**Table of Young's modulus, elastic constant C11, lattice parameter a and bulk modulus for crystals of space group P-6m2 that contain palladium**

The data set covers 12 crystals of space group P-6m2 that contain palladium. For each of them the table gives the Young's modulus, elastic constant C11, lattice parameter a and bulk modulus, calculated with EAM in LAMMPS.

```
crystal  Young's modulus (GPa)  C11 (GPa)  a (Å)  bulk modulus (GPa)
Ag3Pd                       95        170   2.84                 113
Fe3Pd                      110        195   2.63                 127
Fe2Pd                      117        213   2.64                 137
Ni2Pd                      133        223   2.61                 137
Ni3Pd                      146        240   2.58                 141
CoNi2Pd                    144        241   2.59                 152
FeCo2Pd                    136        232   2.61                 160
Co3Pd                      154        259   2.60                 178
Co5Pd                      157        257   2.58                 181
FePd9                      139        277   2.73                 186
Au2PdPt                    105        248   2.81                 190
PdPt5                      169        385   2.74                 262
```

Of all the crystals here, PdPt5 has the highest elastic constant C11 (385 GPa) and Ag3Pd the lowest elastic constant C11 (170 GPa). On the whole, a higher bulk modulus goes with a higher elastic constant C11 in this table. Against this tendency, the elastic constant C11 of Au2PdPt (248 GPa) is lower than that of Co3Pd (259 GPa), although Au2PdPt has a higher bulk modulus (190 GPa against 178 GPa).